Results for crystals of space group Pnma: minimum direct gaps

Calculations with LDA, run in Quantum ESPRESSO 7.5, provide the minimum direct gaps of the 8 crystals of space group Pnma below. The geometries rest on a prior relaxation with r2SCAN, a different method from the one used for the values. The formula of each crystal fixes its mean atomic mass, so this column is not a calculated result.

```
crystal  minimum direct gap (eV)  mean atomic mass (u)
CsGeI3                      2.22                 117.2
CaCo2O4                     0.44                  31.7
AlSiP3                      1.19                  29.6
PbHBrO                      3.01                  76.0
HfO2                        3.34                  70.2
Cs2O                        1.49                  93.9
Al2SiO5                     5.26                  20.3
FeB2                        0.59                  25.8
```

The table reveals no clear link between the minimum direct gap and the mean atomic mass. The minimum direct gap ranges from 0.44 eV for CaCo2O4 to 5.26 eV for Al2SiO5. The mean minimum direct gap is 2.71 eV for the 5 crystals that contain oxygen and 1.33 eV for all other entries.